Calculated maximum atomic spin moment and gap between filled and empty levels of nitrogen-doped crystals that contain oxygen

Here are 7 nitrogen-doped crystals that contain oxygen with their maximum atomic spin moment and gap between filled and empty levels. Every value was computed with WC, and the runs were done in SIESTA. We took structures that had already been relaxed with PBE.

| crystal | crystal structure | defect | max. spin moment of an atom (μB) | gap between filled and empty levels (eV) |
|---|---|---|---|---|
| MgZnO2 | R-3m | N-doped, cell of 28 atoms | 0.5 | 0.000 |
| WMoO6 | P4mm | N-doped, cell of 32 atoms | 0.5 | 0.000 |
| Na2TaNbO6 | R3 | N-doped, cell of 30 atoms | 0.6 | 0.000 |
| Zn3Cd2O5 | Cm | N-doped, cell of 30 atoms | 0.6 | 0.041 |
| YTaO4 | P2/c | N-doped, cell of 24 atoms | 0.5 | 0.707 |
| SiO2 | P3_121 | N-doped, cell of 27 atoms | 0.8 | 0.738 |
| SiGeO4 | C222_1 | N-doped, cell of 24 atoms | 0.8 | 0.942 |

Crystals with a larger maximum atomic spin moment mostly have a larger gap between filled and empty levels as well, though the trend is not strict. Not every crystal fits, though. N-doped Na2TaNbO6 has a maximum atomic spin moment of 0.6 μB against 0.5 μB for N-doped YTaO4, but its gap between filled and empty levels, at 0.000 eV, is smaller than the 0.707 eV of N-doped YTaO4.